Below you will find outward shift of the neighbours, defect formation energy and maximum shift of a host atom of 9 point defects in crystals that contain aluminium. The numbers come from PET-OMat-S calculations run in UPET 0.3.1.

```
crystal     crystal structure                                                defect  mean outward shift of neighbours (Å)  defect formation energy (eV)  max. shift of a host atom (Å)
Al8Cd2NiPt               P2/m  Al vacancy (next to 3 Cd and 1 Pt), cell of 23 atoms                                -0.432                          0.15                          1.993
Al4InSb5                  R3m            Al vacancy (site 3 of 4), cell of 29 atoms                                -0.175                          2.43                          0.332
Al6AsP5                  Pmm2             P vacancy (site 2 of 3), cell of 23 atoms                                -0.128                          3.88                          0.278
ScAl2N3                 P-3m1                   Al-on-Sc antisite, cell of 36 atoms                                -0.062                          0.54                          0.158
NbAlCo2                P4/mmm                   Al-on-Co antisite, cell of 32 atoms                                 0.042                          0.43                          0.116
AlCu3                  P4/mmm     Al-on-Cu antisite (site 2 of 2), cell of 32 atoms                                 0.016                         -0.27                          0.092
TiAl3Ni2                P-3m1  Al vacancy (next to 6 Al and 6 Ni), cell of 23 atoms                                -0.013                          2.00                          0.054
AlP                  wurtzite                    P-on-Al antisite, cell of 36 atoms                                 0.016                          1.61                          0.048
Sc2Ta2Al3              P6/mmm                   Ta-on-Al antisite, cell of 28 atoms                                -0.003                          1.47                          0.046
```

The Al vacancy in Al8Cd2NiPt comes out on top for maximum shift of a host atom with 1.993 Å, while the Ta-on-Al antisite in Sc2Ta2Al3 sits at the bottom with 0.046 Å. Sorting by maximum shift of a host atom mostly sorts by outward shift of the neighbours in reverse: crystals with a larger maximum shift of a host atom generally show a smaller outward shift of the neighbours. The Al-on-Co antisite in NbAlCo2 goes against this: its maximum shift of a host atom is larger than that of the Ta-on-Al antisite in Sc2Ta2Al3 (0.116 Å against 0.046 Å), yet its outward shift of the neighbours is larger (0.042 Å against -0.003 Å).

For the record, the defects carry no charge, and the energies assume atoms are exchanged with the pure elements.